Band gaps for a set of crystals that contain cadmium

Values of band gaps for 14 crystals that contain cadmium are given below. They were calculated with SIESTA 5.4.2 at the vdW-DF-C09 level. The geometries used here come from a prior r2SCAN relaxation. Unlike the other columns, the mean atomic mass follows directly from the formula.

\begin{tabular}{lrrr}
\hline
crystal & structure & mean atomic mass (u) & band gap (eV) \\
\hline
CdPt3 & Cu3Au type & 174.4 & 0.000 \\
InCd3 & Cu3Au type & 113.0 & 0.000 \\
In2Cd5Ag & I4/mmm & 112.4 & 0.000 \\
In2Cd3Ag3 & Fmmm & 111.3 & 0.000 \\
Cd7Pd3 & Im-3m & 110.6 & 0.000 \\
In2CdAg5 & I4/mmm & 110.2 & 0.000 \\
Cd3Se2S & Cm & 87.9 & 0.691 \\
Lu2CdS4 & spinel & 84.4 & 0.902 \\
In4CdP4Se & R3m & 77.5 & 0.450 \\
MgCd3S4 & Pm & 61.2 & 1.598 \\
MgCdO2 & Pmmn & 42.2 & 1.065 \\
MgZnCdO3 & Cmc2\_1 & 41.7 & 0.967 \\
Mg3Zn2CdO6 & Pm & 34.3 & 1.235 \\
K6ZnCdH10 & I-42m & 23.5 & 3.575 \\
\hline
\end{tabular}

Crystals with a higher mean atomic mass mostly have a smaller band gap. MgCd3S4 and MgZnCdO3 go against this tendency. MgCd3S4 has the higher mean atomic mass of the two (61.2 u against 41.7 u). Yet its band gap is larger: 1.598 eV against 0.967 eV. Splitting the table, the 3 crystals that contain zinc average 1.926 eV in band gap. The others average 0.428 eV.